**Calculated surface energy, mean nearest-neighbour distance, band gap and ionisation energy of films with (100) faces that contain sulfur**

Listed below are the surface energy, mean nearest-neighbour distance, band gap and ionisation energy of 7 films with (100) faces that contain sulfur. All values were obtained from calculations with r2SCAN in VASP 6.6.1.

| crystal | crystal structure | film | surface energy (J/m²) | mean nearest-neighbour distance (Å) | band gap (eV) | ionisation energy (eV) |
|---|---|---|---|---|---|---|
| CdHgS2(100) | Pmn2_1 | 4.2 Å | 0.27 | 2.46 | 2.21 | 6.14 |
| RbKS3(100) | Cmc2_1 | 11.0 Å | 0.30 | 2.52 | 1.75 | 4.79 |
| Zn5TeS4(100) | I-4m2 | 7.8 Å | 0.43 | 2.32 | 1.88 | 5.27 |
| Zn2CdS3(100) | Cmc2_1 | 5.9 Å | 0.49 | 2.31 | 3.11 | 6.66 |
| Zn5SeS4(100) | Imm2 | 5.7 Å | 0.55 | 2.29 | 2.77 | 6.18 |
| BaZrS3(100) | Pnma | 10.6 Å | 0.61 | 2.61 | 1.28 | 6.00 |
| ZrSO(100) | P4/nmm | 9.0 Å | 0.98 | 2.30 | 1.94 | 6.18 |

- BaZrS3(100) is found to have the largest mean nearest-neighbour distance in the table (2.61 Å), while Zn5SeS4(100) has the smallest (2.29 Å).
- For most entries, a larger band gap is accompanied by a smaller mean nearest-neighbour distance.
- This does not hold for CdHgS2(100) and Zn5TeS4(100). The band gap of CdHgS2(100) is larger (2.21 eV against 1.88 eV), but its mean nearest-neighbour distance is larger (2.46 Å against 2.32 Å).